This table holds calculated values, not measured ones: the volume per atom and formation energy of 9 crystals of space group Fm-3m, obtained with AM05 in VASP. The mean atomic mass is given by the formula and does not depend on the calculations.

```
crystal    mean atomic mass (u)  volume per atom (Å³)  formation energy (eV/atom)
Ba2MgWSe6                  95.7                26.038                       −1.00
Ba2MgWS6                   67.5                22.640                       −1.17
TiMo3                      83.9                15.146                       −0.12
GaPt7                     179.4                14.780                       −0.23
AlPd7                      96.5                14.329                       −0.33
FeSi3                      35.0                11.917                        0.08
Cu7Rh                      68.5                11.690                        0.01
FeNi3                      58.0                10.654                        0.03
AlInFe6C2                  50.1                10.633                       −0.12
```

Crystals with a larger volume per atom mostly have a lower formation energy. The tendency does not hold for FeSi3 and AlInFe6C2. The volume per atom of FeSi3 is 11.917 Å³ and that of AlInFe6C2 is 10.633 Å³, but the formation energy of FeSi3, 0.08 eV/atom, is higher than the −0.12 eV/atom of AlInFe6C2. A further exception is TiMo3. Its volume per atom is larger than that of AlPd7 (15.146 Å³ against 14.329 Å³), yet its formation energy is higher (−0.12 eV/atom against −0.33 eV/atom).